# Computed formation energy, density and volume per atom for crystals of three elements

For 12 crystals of three elements, the formation energy, density and volume per atom were calculated with PET-OMat-S, using UPET, and are collected in the table. The mean atomic mass is not a calculated result. It follows directly from the chemical formula.

| crystal | structure | formation energy (eV/atom) | mean atomic mass (u) | density (g/cm³) | volume per atom (Å³) |
|---|---|---|---|---|---|
| Zn3Ga2Pt3 | Pm | −0.4526 | 115.10 | 12.54 | 15.24 |
| Ga4BiSb3 | Cm | −0.0876 | 106.64 | 5.72 | 30.95 |
| TiMoN | R3m | −0.8244 | 52.61 | 7.06 | 12.38 |
| W2Mo3N5 | P-6m2 | −0.3338 | 72.56 | 11.75 | 10.25 |
| CoNiB | Fmmm | −0.2604 | 42.81 | 8.22 | 8.65 |
| ZrHfSe4 | P4/mmm | −0.9845 | 97.60 | 6.82 | 23.78 |
| TaW3Mo | Fmm2 | −0.0501 | 165.68 | 16.73 | 16.44 |
| Al5Cu4Pt | C2/m | −0.3884 | 58.42 | 6.73 | 14.42 |
| Co2NiGe6 | P-3m1 | −0.1554 | 68.04 | 7.44 | 15.18 |
| TaW2Mo | Ama2 | 0.0803 | 161.15 | 15.88 | 16.85 |
| WMo3N4 | C2/m | −0.4342 | 65.96 | 10.86 | 10.08 |
| MnFe2Pt5 | I4/mmm | −0.2529 | 142.75 | 16.19 | 14.64 |

- Where the volume per atom is larger, the mean atomic mass is usually higher too.
- One exception is given by Ga4BiSb3 and TaW3Mo, with values of volume per atom of 30.95 Å³ and 16.44 Å³ and values of mean atomic mass of 106.64 u and 165.68 u. Here the crystal with the larger volume per atom, Ga4BiSb3, has the lower mean atomic mass.
- Although the volume per atom is almost equal for Al5Cu4Pt (14.42 Å³) and MnFe2Pt5 (14.64 Å³), the mean atomic mass differs clearly, at 58.42 u against 142.75 u.